Overview of the calculated elastic constant C11 and Poisson's ratio of crystals that contain scandium

The table lists the calculated elastic constant C11 and Poisson's ratio of 7 crystals that contain scandium. All values were obtained with WC in GPAW.

| crystal | C11 (GPa) | Poisson's ratio |
|---|---|---|
| ScPdP (half-Heusler) | 162.1 | 0.3533 |
| LiSc2Co (Heusler) | 142.1 | 0.3416 |
| ScPdAs (half-Heusler) | 154.3 | 0.3411 |
| ScNiP (half-Heusler) | 239.9 | 0.2720 |
| ScNiBi (half-Heusler) | 189.4 | 0.2528 |
| ScNiSb (half-Heusler) | 217.2 | 0.2392 |
| ScN (rock salt) | 431.6 | 0.1887 |

- Of the crystals listed, ScN has the highest elastic constant C11 (431.6 GPa) and LiSc2Co the lowest elastic constant C11 (142.1 GPa).
- The elastic constants C11 and Poisson's ratios in the table are broadly anticorrelated: crystals with a higher elastic constant C11 mostly show a lower Poisson's ratio.
- Counter to this tendency, the Poisson's ratio of ScPdP (0.3533) is higher than that of LiSc2Co (0.3416), even though the elastic constant C11 of ScPdP is higher (162.1 GPa vs 142.1 GPa).